The table below lists 10 point defects in crystals that contain tantalum together with their density of states near the Fermi level and change in volume per atom, all of which were calculated with LDA in VASP 6.6.1.

```
crystal    crystal structure                      defect  DOS within 0.4 eV of the Fermi level (states/eV per atom)  change in volume (%)
TiTaW2                  P2/m                      25% Bi                                                       0.78                 6.036
TaV2N3                 P-6m2                     16.7% O                                                       0.28                 0.613
TaNbCN                   R3m   B-doped, cell of 28 atoms                                                       0.32                 0.492
TaMoS4                 P-6m2                      25% Sb                                                       0.22                 2.407
TiTaNbC3                I4mm   W-doped, cell of 30 atoms                                                       0.32                -0.544
TaNb3CN3                P4mm  Ti-doped, cell of 32 atoms                                                       0.41                -0.670
TaMo4                   I4/m  Ti-doped, cell of 25 atoms                                                       0.52                -0.593
TaWN2                   P3m1                      25% Mo                                                       0.60                 0.144
TaNbMo2C2               P3m1                     8.33% N                                                       0.42                -0.034
Ta2Si                 I4/mcm  Ni-doped, cell of 24 atoms                                                       0.57                -0.516
```

Of all the crystals in the table, TiTaW2 with 25% Bi has the largest change in volume per atom, at 6.036 %, whereas Ti-doped TaNb3CN3 has the smallest change in volume per atom, at -0.670 %. For this set of crystals, the change in volume per atom and the density of states near the Fermi level vary largely independently of one another.